**Table of change in volume per atom and distance to the site's neighbours for point defects in crystals that contain gallium**

The table below covers 10 point defects in crystals that contain gallium. For each one it gives the change in volume per atom and distance to the site's neighbours as I computed them with PBE+D3(BJ) in VASP 6.6.1.

| crystal | crystal structure | defect | change in volume (%) | mean distance to neighbours (Å) |
|---|---|---|---|---|
| Ga2SeS | P3m1 | I-doped, cell of 32 atoms | 1.8 | 2.8141 |
| Ga2TeSe | P6_3mc | Sb-doped, cell of 32 atoms | 0.3 | 2.6154 |
| GaIn3Te4 | P3m1 | 8.33% Cd | -1.4 | 2.8043 |
| GaInSeS | P3m1 | 12.5% Sb | 2.4 | 2.6085 |
| GaInTeSe | P3m1 | Bi-doped, cell of 32 atoms | 1.0 | 2.8776 |
| GaInSe2 | P-3m1 | Pb-doped, cell of 32 atoms | 1.1 | 2.7881 |
| Ga3InSe2S2 | P3m1 | 12.5% Br | 0.9 | 2.6951 |
| GaIn3Se2S2 | P3m1 | 8.33% Pb | 1.5 | 2.7807 |
| Ga2In2TeSe3 | P3m1 | 12.5% Ge | 0.8 | 2.6328 |
| GaAgSO | Pmm2 | 25% Cl | 1.4 | 2.5825 |

The distance to the site's neighbours tells you little about the change in volume per atom in this table. I don't see a consistent pattern. I find almost equal distance to the site's neighbours values for Sb-doped Ga2TeSe and GaInSeS with 12.5% Sb, 2.6154 Å and 2.6085 Å, but a clear gap in the change in volume per atom, 0.3 % against 2.4 %.